# A table of crystals of space group P-3m1 with their maximum atomic spin moment, band gap on the k-point mesh and volume per atom

We calculated the maximum atomic spin moment, band gap on the k-point mesh and volume per atom for 9 crystals of space group P-3m1 with PBE+U in VASP 6.6.1. The results are given in the table. Zero stands for any gap under 0.1 eV. The column for mean atomic mass did not come from the calculations. It was worked out from the formula.

| crystal | mean atomic mass (u) | max. spin moment of an atom (μB) | gap on the k-point mesh (eV) | volume per atom (Å³) |
|---|---|---|---|---|
| V2Tl3BiO8 | 75 | 0.00 | 2.41 | 17.6 |
| Ba5Mn5O14 | 49 | 3.56 | 0.59 | 14.7 |
| Mn2CoF9 | 28 | 4.02 | 0.00 | 14.6 |
| Ba3Nb2VO9 | 53 | 2.47 | 0.55 | 14.2 |
| Ba5Ta2V2O15 | 58 | 0.00 | 1.40 | 14.1 |
| Na6TiMn2F18 | 24 | 2.97 | 3.02 | 13.8 |
| Ba2FeRuO6 | 53 | 4.24 | 0.43 | 13.7 |
| Sr3Nb2FeO9 | 43 | 4.13 | 0.00 | 13.3 |
| Sr3V2ZnO9 | 38 | 0.00 | 1.52 | 12.2 |

The 4 crystals that contain vanadium had a mean maximum atomic spin moment of 0.62 μB, against 3.78 μB for the rest. On the whole, the band gap on the k-point mesh was smaller where the maximum atomic spin moment was larger. For Na6TiMn2F18 compared with Ba5Ta2V2O15, the tendency was reversed. The maximum atomic spin moment was 2.97 μB against 0.00 μB, while the band gap on the k-point mesh was 3.02 eV against 1.40 eV, so Na6TiMn2F18 had the larger maximum atomic spin moment and still the larger band gap on the k-point mesh. Whether all of these crystals can actually be made was not settled by the calculations, and some of them exist only on paper.